Computed maximum shift of a host atom and outward shift of the neighbours of nitrogen vacancies in crystals that contain nitrogen

For 14 nitrogen vacancies in crystals that contain nitrogen, the table gives the maximum shift of a host atom and outward shift of the neighbours calculated with PBE in VASP.

| crystal | crystal structure | defect | max. shift of a host atom (Å) | mean outward shift of neighbours (Å) |
|---|---|---|---|---|
| WMo3N4 | P-6m2 | N vacancy (next to 3 Mo and 3 W), cell of 31 atoms | 0.03 | -0.017 |
| YScAlN3 | P3m1 | N vacancy (next to 3 Sc and 3 Y), cell of 23 atoms | 0.06 | 0.049 |
| GaAlN2 | P3m1 | N vacancy (next to 4 Ga), cell of 31 atoms | 0.08 | -0.065 |
| Y3GaN4 | P3m1 | N vacancy (site 2 of 4), cell of 31 atoms | 0.08 | -0.070 |
| Ge3Sn3N8 | Pm | N vacancy (site 5 of 8), cell of 27 atoms | 0.08 | -0.032 |
| MgSnN2 | P-6m2 | N vacancy (next to 2 Mg and 3 Sn), cell of 31 atoms | 0.08 | 0.004 |
| Ge3N4 | P31c | N vacancy (site 3 of 4), cell of 27 atoms | 0.09 | -0.083 |
| Ta4Nb2CN5 | Pm | N vacancy (site 3 of 5), cell of 23 atoms | 0.09 | -0.002 |
| Al2GaN3 | Cm | N vacancy (site 1 of 6), cell of 35 atoms | 0.14 | -0.052 |
| In4P3N | P-43m | N vacancy, cell of 31 atoms | 0.15 | 0.153 |
| Si5Ge7N16 | P1 | N vacancy (site 16 of 16), cell of 27 atoms | 0.22 | -0.080 |
| Sc3In2N5 | C2/m | N vacancy (next to 1 In and 5 Sc), cell of 29 atoms | 0.30 | 0.059 |
| Al3Ga2InN6 | Cm | N vacancy (site 6 of 6), cell of 35 atoms | 0.34 | -0.010 |
| Si2GeN4 | P1 | N vacancy (site 8 of 16), cell of 27 atoms | 0.41 | -0.082 |

With 0.153 Å, the N vacancy in In4P3N has the largest outward shift of the neighbours listed, while the N vacancy in Ge3N4 has the smallest at -0.083 Å. In these data, outward shift of the neighbours and maximum shift of a host atom do not appear to be related in any clear way.